# Crystals of space group Fm-3m compared by band gap, mean nearest-neighbour distance and density

Here 13 crystals of space group Fm-3m are set side by side by their band gap, mean nearest-neighbour distance and density. Every value was computed with r2SCAN using GPAW.

\begin{tabular}{lrrr}
\hline
crystal & band gap (eV) & mean nearest-neighbour distance (Å) & density (g/cm³) \\
\hline
Ta3Fe & 0.0 & 2.7484 & 15.55 \\
In3Bi & 0.0 & 3.3299 & 8.08 \\
K2GaAuCl6 & 0.0 & 2.6523 & 3.59 \\
WPb3O6 & 0.5 & 2.1848 & 9.45 \\
Cs2PtBr6 & 1.6 & 2.7918 & 4.95 \\
LaI3 & 1.6 & 3.5710 & 6.15 \\
Cs2PtCl6 & 2.3 & 2.6294 & 4.10 \\
Cs2TiCl6 & 2.6 & 2.6444 & 3.19 \\
Zn2FeH6 & 2.6 & 1.6812 & 5.33 \\
Rb2SeCl6 & 2.6 & 2.6691 & 3.03 \\
Cs2LiInCl6 & 3.5 & 2.7674 & 3.62 \\
Li8I7Cl & 4.4 & 2.9239 & 3.88 \\
Cs3ScCl6 & 4.6 & 2.8715 & 2.93 \\
\hline
\end{tabular}

Zn2FeH6 has the smallest mean nearest-neighbour distance in the table (1.6812 Å), and LaI3 the largest (3.5710 Å). The mean nearest-neighbour distance and the band gap show no clear connection in this table. Close as K2GaAuCl6 and Cs2TiCl6 are in mean nearest-neighbour distance (2.6523 Å and 2.6444 Å), they stand well apart in band gap: 0.0 eV for K2GaAuCl6, 2.6 eV for Cs2TiCl6.